Crystals of space group I-4 that contain sulfur: density, lattice parameter c and band gap

I calculated the density, lattice parameter c and band gap of 11 crystals of space group I-4 that contain sulfur with LDA, running SIESTA, and set out the values in the table below. These results do not tell us which of the crystals can be made in practice. Several of them exist only as calculated structures.

| crystal | density (g/cm³) | c (Å) | band gap (eV) |
|---|---|---|---|
| In2AgAuS4 | 5.898 | 11.3314 | 0.00 |
| In2CuAgS4 | 5.035 | 11.2586 | 0.25 |
| Cu2ZnSnS4 | 4.801 | 10.6871 | 0.27 |
| CuAu2PS4 | 6.846 | 10.1037 | 0.51 |
| ZnAg2GeS4 | 4.857 | 10.4919 | 0.84 |
| AlGaCu2S4 | 4.070 | 10.4339 | 1.52 |
| ZnAlCdAgS4 | 4.390 | 10.6886 | 1.67 |
| Al2CuAgS4 | 3.857 | 10.4703 | 1.95 |
| Li2CuPS4 | 2.769 | 9.6530 | 2.03 |
| LiGeBS4 | 2.829 | 8.6512 | 2.28 |
| LiCdPS4 | 3.052 | 9.1012 | 2.57 |

By and large, band gap and density run against each other in this table. I note an exception in CuAu2PS4 and In2CuAgS4. Although CuAu2PS4 has a larger band gap (0.51 eV) than In2CuAgS4 (0.25 eV), its density of 6.846 g/cm³ is higher than the 5.035 g/cm³ found for In2CuAgS4. No crystal in the table exceeds CuAu2PS4 in density (6.846 g/cm³), and none falls below Li2CuPS4 (2.769 g/cm³).